Point defects in crystals that contain arsenic: maximum shift of a host atom and outward shift of the neighbours

The table lists the maximum shift of a host atom and outward shift of the neighbours of 9 point defects in crystals that contain arsenic, all calculated with PBE in VASP.

| crystal | crystal structure | defect | max. shift of a host atom (Å) | mean outward shift of neighbours (Å) |
|---|---|---|---|---|
| Bi7AsSe4 | P3m1 | As-on-Bi antisite (site 2 of 7), cell of 36 atoms | 0.10 | −0.06 |
| Al4As3P | Pmm2 | As-on-Al antisite (next to 4 As), cell of 32 atoms | 0.15 | 0.14 |
| Ga3As2P | P3m1 | As vacancy (site 1 of 2), cell of 23 atoms | 0.57 | −0.16 |
| Ag3AsS4 | P-43m | As-on-S antisite, cell of 32 atoms | 0.07 | −0.04 |
| InNi6As | P4/mmm | In-on-As antisite, cell of 32 atoms | 0.09 | 0.07 |
| AlIn4As5 | R3m | As vacancy (site 3 of 5), cell of 29 atoms | 0.45 | −0.31 |
| Al5As4P | R3m | As vacancy (site 1 of 4), cell of 29 atoms | 0.37 | −0.27 |
| Ga2In2AsP3 | R3m | As vacancy, cell of 31 atoms | 0.35 | −0.20 |
| Ga2In3As5 | Cm | Ga vacancy (site 2 of 2), cell of 29 atoms | 0.39 | −0.23 |

No crystal in the table exceeds the As-on-Al antisite in Al4As3P in outward shift of the neighbours (0.14 Å), and none falls below the As vacancy in AlIn4As5 (−0.31 Å). On the whole, the maximum shift of a host atom is smaller where the outward shift of the neighbours is larger. An exception is the As vacancy in Ga3As2P: its outward shift of the neighbours is larger than that of the As vacancy in Al5As4P (−0.16 Å against −0.27 Å), yet its maximum shift of a host atom is larger (0.57 Å against 0.37 Å).